Films that contain oxygen: minimum direct gap and electron affinity

This table covers 8 films that contain oxygen. It shows minimum direct gap and electron affinity. These were computed with MS2, using GPAW. These calculations start from structures relaxed with PBE.

| crystal | crystal structure | film | minimum direct gap (eV) | electron affinity (eV) |
|---|---|---|---|---|
| SiCO4(010) | – | 8 Å, O at the surface | 6.17 | 2.56 |
| TiGe2O6(001) | C2 | 17.6 Å | 4.28 | 4.04 |
| Al2O3(11-20) | R-3 | 9.7 Å | 4.02 | 3.48 |
| GeO2(0001) | P3_221 | 9.6 Å | 3.89 | 4.64 |
| MgO(0001) | – | 11 Å, Mg at the surface | 3.68 | 2.06 |
| GaPO4(100) | I-4 | 10.0 Å | 3.44 | 5.15 |
| Si2TeC2O7(010) | – | 8 Å, Te at the surface | 2.14 | 3.63 |
| Mg3Zn2O5(0001) | – | 11 Å, Zn at the surface | 2.14 | 3.80 |

In this table, minimum direct gap and electron affinity show no clear relation.